# Calculated volume per atom and density of crystals of space group Fd-3m that contain oxygen

This step of the workflow collects the volume per atom and density of 8 crystals of space group Fd-3m that contain oxygen, each calculated with PET-OMAD-S+D3(BJ) using UPET 0.3.1.

| crystal | volume per atom (Å³) | density (g/cm³) |
|---|---|---|
| SnO2 | 28.538 | 2.9 |
| P2O3 | 15.720 | 2.3 |
| La2Ti2O7 | 12.603 | 5.8 |
| GeO2 | 20.767 | 2.8 |
| SiO2 | 17.035 | 2.0 |
| TiO2 | 23.915 | 1.8 |
| Ge2Bi2O7 | 11.752 | 8.7 |
| La2Zr2O7 | 14.096 | 6.1 |

The largest volume per atom in the table belongs to SnO2 (28.538 Å³), and the smallest to Ge2Bi2O7 (11.752 Å³). Across most of the table, the crystals with a larger volume per atom are the ones with a lower density. This does not hold for SnO2 and SiO2. Although SnO2 has the larger volume per atom of the two (28.538 Å³ against 17.035 Å³), its density is higher, at 2.9 g/cm³ against 2.0 g/cm³. Although SnO2 has the larger volume per atom, it is the denser of the two, because its atoms are heavier on average: 50.24 u against 20.03 u for SiO2. Density is the mean atomic mass divided by the volume per atom, so this difference in mass accounts for the result.